**Crystals of space group P-6m2 with their computed net spin moment per atom and mean nearest-neighbour distance**

For 11 crystals of space group P-6m2, the table gives the net spin moment per atom and mean nearest-neighbour distance. These are calculated values, obtained with r2SCAN in VASP.

| crystal | net moment per atom (μB) | mean nearest-neighbour distance (Å) |
|---|---|---|
| BaSrCo2O6 | 0.2 | 2.049 |
| BaSrMn2O6 | 0.6 | 2.081 |
| Co4NiGe | 1.2 | 2.328 |
| FeCo2 | 2.1 | 2.468 |
| Co6WMo | 0.5 | 2.482 |
| Fe9Ni | 2.5 | 2.517 |
| LaNi4Au | 0.2 | 2.557 |
| MgMn6Ge3Sn3 | 1.2 | 2.650 |
| MnFe2Pt | 2.5 | 2.659 |
| Cs2V2I3Br3 | 0.6 | 2.989 |
| Cs2TiPCl | 0.4 | 3.027 |

Within this table, the net spin moment per atom and the mean nearest-neighbour distance look unrelated. Averaged over the 3 crystals that contain iron, the net spin moment per atom is 2.4 μB, compared with 0.6 μB for the rest.